Computed maximum atomic spin moment and maximum gap near the Fermi level for point defects in crystals that contain tin

I've put the maximum atomic spin moment and maximum gap near the Fermi level of 8 point defects in crystals that contain tin into the table below. The figures come from SCAN calculations run in VASP 6.6.1. Bear in mind that the structures were relaxed with a different method, r2SCAN, before these runs.

| crystal | crystal structure | defect | max. spin moment of an atom (μB) | max. gap near the Fermi level (eV) |
|---|---|---|---|---|
| SnSiO4 | C222_1 | Ga-doped, cell of 24 atoms | 0.15 | 3.505 |
| Si2SnN4 | P2_1/m | B-doped, cell of 28 atoms | 0.28 | 2.237 |
| Si2Ge3SnN8 | Pm | 6.25% C | 0.40 | 1.228 |
| GeSnO4 | Pc | Al-doped, cell of 24 atoms | 0.46 | 2.308 |
| HfSn3O8 | Pmmm | Sn vacancy (site 3 of 3), cell of 23 atoms | 0.53 | 1.833 |
| GeSn3O8 | Pmmm | Sn vacancy (site 1 of 3), cell of 23 atoms | 0.58 | 0.898 |
| Sn2SO3 | R-3m | Sn vacancy (6-fold site), cell of 23 atoms | 0.64 | 1.857 |
| Cd2SnO4 | Pbam | Sn vacancy, cell of 27 atoms | 0.72 | 0.228 |

Ga-doped SnSiO4 has the largest maximum gap near the Fermi level in the table, at 3.505 eV, and the Sn vacancy in Cd2SnO4 the smallest, at 0.228 eV. In most cases a larger maximum gap near the Fermi level goes with a smaller maximum atomic spin moment, although there are exceptions. The Sn vacancy in Sn2SO3 has a larger maximum gap near the Fermi level than Si2Ge3SnN8 with 6.25% C (1.857 eV against 1.228 eV), but its maximum atomic spin moment, 0.64 μB, is larger than that of Si2Ge3SnN8 with 6.25% C, 0.40 μB. The 3 crystals that contain silicon have a mean maximum gap near the Fermi level of 2.323 eV, compared with 1.425 eV for the rest.